**Crystals of space group P-3m1: volume per atom and formation energy**

For 8 crystals of space group P-3m1, the table gives the volume per atom and formation energy as calculated in the unnamed plane-wave code at the LDA level. No calculation is needed for the mean atomic mass, since the formula determines it.

\begin{tabular}{lrrr}
\hline
crystal & volume per atom (Å³) & mean atomic mass (u) & formation energy (eV/atom) \\
\hline
VTl4SnF12 & 14.942 & 68 & -2.4693 \\
YSc2N3 & 11.877 & 37 & -2.1634 \\
WMo3N4 & 9.700 & 66 & -0.7765 \\
InAlN2 & 12.210 & 42 & -0.6646 \\
CdPt2Se3 & 19.840 & 123 & -0.4246 \\
ZnPt2Se3 & 18.589 & 115 & -0.3918 \\
HgPt2Se3 & 20.077 & 138 & -0.3831 \\
WMo2 & 15.183 & 125 & -0.0075 \\
\hline
\end{tabular}

Crystals with a higher formation energy mostly have a higher mean atomic mass as well. InAlN2 and VTl4SnF12 go against this tendency. InAlN2 has the higher formation energy (-0.6646 eV/atom against -2.4693 eV/atom), yet its mean atomic mass is lower: 42 u against 68 u. The mean formation energy is -0.3998 eV/atom among the 3 crystals that contain selenium and -1.2163 eV/atom among the rest. The formation energy ranges from -2.4693 eV/atom for VTl4SnF12 to -0.0075 eV/atom for WMo2. The series ZnPt2Se3 -0.3918 eV/atom, CdPt2Se3 -0.4246 eV/atom, HgPt2Se3 -0.3831 eV/atom changes only one element down a group. The formation energy rises at some steps and falls at others.